Data brief: substitution energy, change in volume per atom and distance to the site's neighbours of nitrogen-doped crystals

For 10 nitrogen-doped crystals, the substitution energy, change in volume per atom and distance to the site's neighbours were calculated with PET-OMAD-S using UPET 0.3.1. The results are tabulated below.

<table>
<tr><th>crystal</th><th>crystal structure</th><th>defect</th><th>substitution energy (eV)</th><th>change in volume (%)</th><th>mean distance to neighbours (Å)</th></tr>
<tr><td>Cu2GeTeS2</td><td>Imm2</td><td>N-doped, cell of 30 atoms</td><td>1.761</td><td>−3.27</td><td>1.90</td></tr>
<tr><td>ZnS</td><td>zinc blende</td><td>N-doped, cell of 32 atoms</td><td>2.531</td><td>−2.93</td><td>1.94</td></tr>
<tr><td>TaSiC2</td><td>R3m</td><td>N-doped, cell of 28 atoms</td><td>−1.511</td><td>−0.89</td><td>1.97</td></tr>
<tr><td>TaNb2SiC4</td><td>P3m1</td><td>N-doped, cell of 32 atoms</td><td>−2.147</td><td>−0.58</td><td>2.02</td></tr>
<tr><td>CdS</td><td>zinc blende</td><td>N-doped, cell of 32 atoms</td><td>3.295</td><td>−2.78</td><td>2.15</td></tr>
<tr><td>NbWMoC3</td><td>P3m1</td><td>N-doped, cell of 24 atoms</td><td>−1.756</td><td>−0.46</td><td>2.21</td></tr>
<tr><td>ZrHfAl4C5</td><td>R3m</td><td>N-doped, cell of 33 atoms</td><td>−2.085</td><td>−0.43</td><td>2.26</td></tr>
<tr><td>In2TeC</td><td>R3m</td><td>N-doped, cell of 28 atoms</td><td>−1.469</td><td>−0.16</td><td>2.29</td></tr>
<tr><td>NbC</td><td>I4/mmm</td><td>N-doped, +1.6% biaxial strain in the (001) plane, cell of 32 atoms</td><td>−1.361</td><td>−0.06</td><td>2.33</td></tr>
<tr><td>GePb2C</td><td>R3m</td><td>N-doped, cell of 28 atoms</td><td>−1.296</td><td>0.83</td><td>2.41</td></tr>
</table>

Across the table, the change in volume per atom ranged from −3.27 % for N-doped Cu2GeTeS2 to 0.83 % for N-doped GePb2C. The change in volume per atom mostly rose with the distance to the site's neighbours across the table. N-doped CdS and N-doped TaSiC2 went against this tendency. N-doped CdS had the larger distance to the site's neighbours (2.15 Å against 1.97 Å), yet its change in volume per atom (−2.78 %) was smaller than that of N-doped TaSiC2 (−0.89 %). The mean change in volume per atom was −2.99 % for the 3 crystals that contain sulfur and −0.25 % for all other entries.

The defect energies assumed neutral defects and exchange of atoms with the pure elements.